## Fluorine interstitials in crystals that contain germanium: maximum gap near the Fermi level and maximum shift of a host atom

Calculations with PBEsol, performed in GPAW, provide the maximum gap near the Fermi level and maximum shift of a host atom of 10 fluorine interstitials in crystals that contain germanium, which are shown in the table.

```
crystal	crystal structure	defect	max. gap near the Fermi level (eV)	max. shift of a host atom (Å)
GeO2	P3_221	F interstitial, cell of 28 atoms	2.2	0.85
SiGe	zinc blende	F interstitial, cell of 33 atoms	0.3	0.83
Si3GeO8	C2	F interstitial, cell of 25 atoms	3.9	0.81
Si3Ge	R3m	F interstitial, cell of 29 atoms	0.4	0.61
SiGeO4	P2_1	F interstitial, cell of 25 atoms	3.2	0.59
Si7Ge	I-42m	F interstitial, cell of 33 atoms	0.4	0.59
K2GeF6	P-3m1	F interstitial, cell of 28 atoms	4.1	0.58
ZrHf2GeO8	I-42m	F interstitial, cell of 25 atoms	4.0	0.33
Si2Ge	P-3m1	F interstitial, cell of 25 atoms	0.3	0.27
Ge3N4	I-43d	F interstitial, cell of 29 atoms	1.5	0.27
```

For the crystals listed, the maximum gap near the Fermi level and the maximum shift of a host atom appear to vary independently of each other. The 4 crystals that contain oxygen have a mean maximum gap near the Fermi level of 3.3 eV, compared with 1.2 eV for the others.